# Crystals of three elements: densities of states at the Fermi level

The densities of states at the Fermi level given here for 7 crystals of three elements are computed values. They come from WC calculations carried out with FLEUR. All calculations start from structures that PBEsol had already relaxed. The mean atomic mass is derived from the formula of each crystal. It is not an output of the calculations.

| crystal | mean atomic mass (u) | DOS at the Fermi level (states/eV per atom) |
|---|---|---|
| FeCo2Ni3 (C2/m) | 58.30 | 1.049 |
| CoSbO3 (P4mm) | 45.74 | 0.424 |
| Ta4C3N (Fmm2) | 96.73 | 0.618 |
| TiTaC2 (R-3m) | 63.21 | 0.298 |
| SrRuO3 (cubic perovskite) | 47.34 | 0.554 |
| LiLa3In4 (I4mm) | 110.37 | 0.850 |
| CdAuP3 (C2/m) | 80.46 | 0.212 |

Of all crystals listed, FeCo2Ni3 has the highest density of states at the Fermi level (1.049 states/eV per atom). CdAuP3 has the lowest density of states at the Fermi level (0.212 states/eV per atom). Mean atomic mass and density of states at the Fermi level show no clear relation in this table.